# Calculated maximum shift of a host atom and outward shift of the neighbours for tin vacancies

Each row is one of 14 tin vacancies. The columns hold the maximum shift of a host atom and outward shift of the neighbours. We calculated them in VASP 6.6.1 with PBE+D3(BJ).

| crystal | crystal structure | defect | max. shift of a host atom (Å) | mean outward shift of neighbours (Å) |
|---|---|---|---|---|
| PtSnSe3S | P3m1 | Sn vacancy, cell of 23 atoms | 0.14 | −0.006 |
| ReMoSn2S8 | P3m1 | Sn vacancy (site 1 of 2), cell of 35 atoms | 0.28 | −0.171 |
| TiSn2Se6 | R-3 | Sn vacancy, cell of 35 atoms | 0.28 | −0.025 |
| MgSn3O4 | P2_1/m | Sn vacancy (site 3 of 3), cell of 31 atoms | 0.31 | 0.240 |
| SnSeS | P3m1 | Sn vacancy (next to 3 S and 3 Se), cell of 35 atoms | 0.38 | −0.061 |
| PtSnS4 | P2/m | Sn vacancy, cell of 23 atoms | 0.58 | −0.057 |
| Sn2SeS3 | Pm | Sn vacancy (next to 5 S and 1 Se), cell of 23 atoms | 0.71 | −0.039 |
| Sn2TeS3 | P3m1 | Sn vacancy (next to 3 S and 3 Te), cell of 23 atoms | 0.99 | 0.022 |
| TaSnSe2S2 | P3m1 | Sn vacancy, cell of 23 atoms | 1.05 | −0.114 |
| TiSnS4 | P3m1 | Sn vacancy, cell of 23 atoms | 1.06 | −0.052 |
| SnSe2 | CdI2 type | Sn vacancy, −1% biaxial strain in the (0001) plane, cell of 26 atoms | 1.07 | −0.115 |
| Sn3SeS5 | P3m1 | Sn vacancy (site 1 of 3), cell of 35 atoms | 1.18 | 0.011 |
| ZrSn2S6 | C2/m | Sn vacancy, cell of 26 atoms | 1.27 | 0.143 |
| Sn3Se4S2 | P3m1 | Sn vacancy (site 3 of 3), cell of 35 atoms | 1.56 | −0.263 |

In this table, the outward shift of the neighbours and the maximum shift of a host atom show no clear relation. The largest maximum shift of a host atom belongs to the Sn vacancy in Sn3Se4S2 (1.56 Å). The smallest maximum shift of a host atom belongs to the Sn vacancy in PtSnSe3S (0.14 Å).